The elastic constant C33, transverse speed of sound, volume per atom and elastic constant C44 of some crystals of space group P4/mmm that contain germanium

The table gives calculated values for 11 crystals of space group P4/mmm that contain germanium. It shows the elastic constant C33, transverse speed of sound, volume per atom and elastic constant C44. We used SevenNet-l3i5 in SevenNet for all of them.

```
crystal    C33 (GPa)  transverse speed of sound (km/s)  volume per atom (Å³)  C44 (GPa)
Ba2HfGeO6      261.9                              3.66                 13.77      106.5
Ba2GePbO6      205.9                              3.16                 14.67       70.7
Al2Ni9Ge       252.0                              3.05                 11.29      104.4
Mn6GeSn        156.3                              2.73                 13.54       89.2
Ni5GeAs        185.9                              2.48                 12.28       76.3
GeSnS2         134.3                              2.44                 22.70       16.2
GeSnSe2        133.1                              2.24                 25.51       16.4
Mg4GeSn         63.2                              2.17                 24.22       16.9
GeSnTe2        133.8                              2.13                 30.21       14.5
NiRuGe2        168.9                              1.50                 13.31       21.1
VCd2Ge          80.8                              1.13                 18.47       10.9
```

- In most cases, a higher elastic constant C33 goes with a higher elastic constant C44. There may be exceptions.
- Compare GeSnTe2 with Mg4GeSn. The elastic constant C33 is higher for GeSnTe2 (133.8 GPa) than for Mg4GeSn (63.2 GPa). But the elastic constant C44 of GeSnTe2 (14.5 GPa) is lower than that of Mg4GeSn (16.9 GPa).
- One more exception is Ba2GePbO6 compared with Mn6GeSn. Its elastic constant C33 is higher, 205.9 GPa against 156.3 GPa. Its elastic constant C44 is lower, 70.7 GPa against 89.2 GPa.
- Taking only the 5 crystals that contain tin, the mean elastic constant C33 is 124.1 GPa. Taking all the others, it is 192.6 GPa.